### Films that contain silicon and their calculated surface energy and mean nearest-neighbour distance

We list 6 films that contain silicon in the table below. Each row shows the surface energy and mean nearest-neighbour distance of one crystal. These values were computed with PET-OMat-S in UPET.

\begin{tabular}{lrrrr}
\hline
crystal & crystal structure & film & surface energy (J/m²) & mean nearest-neighbour distance (Å) \\
\hline
TiSi2(010) & Fddd & 6.1 Å & 1.83 & 2.53 \\
TaSiGe(001) & C2 & 20.0 Å & 1.67 & 2.61 \\
HfSiSe(100) & P4/nmm & 5.4 Å & 1.63 & 2.64 \\
PtSi(100) & Pnma & 8.4 Å & 1.32 & 2.40 \\
CoPdSi2(001) & P2\_1 & 9.2 Å & 1.11 & 2.35 \\
Si3Sn2C(100) & Imm2 & 11.2 Å & 0.51 & 2.16 \\
\hline
\end{tabular}

In most cases, the crystal with the higher surface energy also has the larger mean nearest-neighbour distance. TiSi2(010) and HfSiSe(100) form an exception. TiSi2(010) has the higher surface energy of the two, with 1.83 J/m² against 1.63 J/m². Its mean nearest-neighbour distance, however, is smaller, with 2.53 Å against 2.64 Å. The mean nearest-neighbour distance ranges from 2.16 Å for Si3Sn2C(100) to 2.64 Å for HfSiSe(100).